Table of minimum optical phonon frequency and density for crystals that contain bismuth

Table lists 11 crystals that contain bismuth with minimum optical phonon frequency and density, calculated with SevenNet-0 in SevenNet 0.13.0.

```
crystal        structure  min. optical phonon at Γ (cm⁻¹)  density (g/cm³)
GaBiO3            I4/mcm                             −197             9.17
ScNiBi      half-Heusler                              139             8.50
LaLu2BiO6          P-3m1                              −26             8.19
BiSbO4             P-4m2                             −201             8.18
SrCaCr2Bi4          P4mm                               27             7.58
Ge2Bi2Te5             Cm                              −63             6.58
Sc2GaBiO6             Cm                              −52             6.32
Sr2Ca2Bi2O          Imm2                               36             5.42
Ca2NbBiO6         P4/mmm                             −228             5.25
Mg3Bi2             Pn-3m                              −50             5.04
Na3Bi           P6_3/mmc                               28             3.62
```

Checked minimum optical phonon frequency against density: no clear connection in these data. The highest density belongs to GaBiO3 (9.17 g/cm³) and the lowest to Na3Bi (3.62 g/cm³).

Convention for the table: imaginary phonon frequencies are given with a negative sign. Their presence indicates that the structure is not stable in this form.